The data set covers 13 films with (11-20) faces. Their minimum direct gap and ionisation energy are computed values, from LDA calculations run in SIESTA. The crystal structures had been relaxed beforehand with r2SCAN, not with the method used for these calculations.

```
crystal            crystal structure    film  minimum direct gap (eV)  ionisation energy (eV)
YAlO3(11-20)                    R-3c   5.3 Å                    4.077                   6.531
PbClF(11-20)                P6_3/mmc   4.3 Å                    3.887                   6.973
AlGaPN(11-20)                   P3m1   3.5 Å                    2.419                   5.671
MgZnCd3Te5(11-20)                R3m   4.5 Å                    2.361                   5.660
ZnCd4Te4Se(11-20)                R3m   4.5 Å                    2.146                   5.718
CdHgSeS(11-20)                  P3m1   4.2 Å                    2.033                   6.057
GaP(11-20)                  wurtzite   7.7 Å                    1.868                   5.565
Pb2TeS(11-20)                   R-3m   8.9 Å                    1.230                   4.764
In2AsP(11-20)                    R3m   8.4 Å                    1.071                   5.205
AlGa2SbAs2(11-20)               P3m1  10.3 Å                    0.986                   4.958
Ge4SnTe4Se(11-20)                R3m   8.4 Å                    0.903                   5.010
ScInCu2O4(11-20)               P-3m1   6.5 Å                    0.723                   4.935
ScInN2(11-20)                   R-3m  14.8 Å                    0.565                   4.337
```

At 4.077 eV, the minimum direct gap of YAlO3(11-20) is the largest in the table, whereas that of ScInN2(11-20), at 0.565 eV, is the smallest. There is a broad tendency for a larger minimum direct gap to go with a higher ionisation energy. One counter-example is Pb2TeS(11-20), whose minimum direct gap of 1.230 eV is larger than the 0.903 eV of Ge4SnTe4Se(11-20). Even so, its ionisation energy is lower, at 4.764 eV compared with 5.010 eV. The mean minimum direct gap is 0.786 eV for the 3 crystals that contain indium and 2.191 eV for those that do not.